### Crystals that contain tellurium: calculated band gaps

This table collects calculated band gaps for 9 crystals that contain tellurium, obtained with HSE06@PBE in GPAW. The crystal structures were relaxed beforehand with a different method, r2SCAN. Unlike the other columns, the mean atomic mass comes directly from the formula, not from the calculations.

```
crystal              mean atomic mass (u)  band gap (eV)
HgTe (P3_121)                       164.1           1.11
Rb2TeBr6 (Fm-3m)                     86.4           2.57
ZnCd3Te2Se2 (Amm2)                  102.0           1.18
Zn2Cd2TeSe3 (Cm)                     90.0           1.10
MgZn3Cd4Te5Se3 (Pm)                  96.6           1.41
Ge3PbTe4 (Cm)                       116.9           0.93
Be7HgTe8 (Pm)                        80.3           1.86
Ge2PbTe2Se (Cm)                     114.4           0.69
YTeCl (P6_3mc)                       84.0           2.49
```

Of all entries, Rb2TeBr6 has the largest band gap, 2.57 eV, and Ge2PbTe2Se the smallest, 0.69 eV. Most crystals with a larger band gap show a lower mean atomic mass, although the pattern is not strict.

HgTe has a larger band gap than Ge2PbTe2Se (1.11 eV against 0.69 eV), yet its mean atomic mass is higher: 164.1 u against 114.4 u. Rb2TeBr6 and Be7HgTe8 also break the tendency: Rb2TeBr6 has the larger band gap, 2.57 eV compared with 1.86 eV, while its mean atomic mass of 86.4 u is higher than the 80.3 u of Be7HgTe8. In band gap, HgTe and Zn2Cd2TeSe3 are close, at 1.11 eV and 1.10 eV, yet in mean atomic mass they are well apart, at 164.1 u and 90.0 u.